### Crystals of space group Pmma that contain platinum: lattice parameter b and volume per atom

The unnamed code was used with PBEsol to calculate the lattice parameter b and volume per atom of the 7 crystals of space group Pmma that contain platinum tabulated below.

```
crystal    b (Å)  volume per atom (Å³)
VPt       2.6692                13.785
PtSi      2.8330                14.297
PtMo      2.7178                14.875
TiPt      2.7423                15.117
MnPtSe2   3.6378                17.612
MnPtTeSe  3.7334                19.622
MnPtTe2   4.1305                20.610
```

In most cases, the entries with a larger volume per atom are also those with a larger lattice parameter b. PtMo and PtSi go against this tendency. The volume per atom of PtMo is larger (14.875 Å³ compared with 14.297 Å³), but its lattice parameter b, at 2.7178 Å, is smaller than the 2.8330 Å of PtSi. The 3 crystals that contain manganese have a mean lattice parameter b of 3.8339 Å. For the remaining entries the mean is 2.7406 Å. MnPtTe2 has the largest lattice parameter b of all entries, at 4.1305 Å. At the other end is VPt, with 2.6692 Å.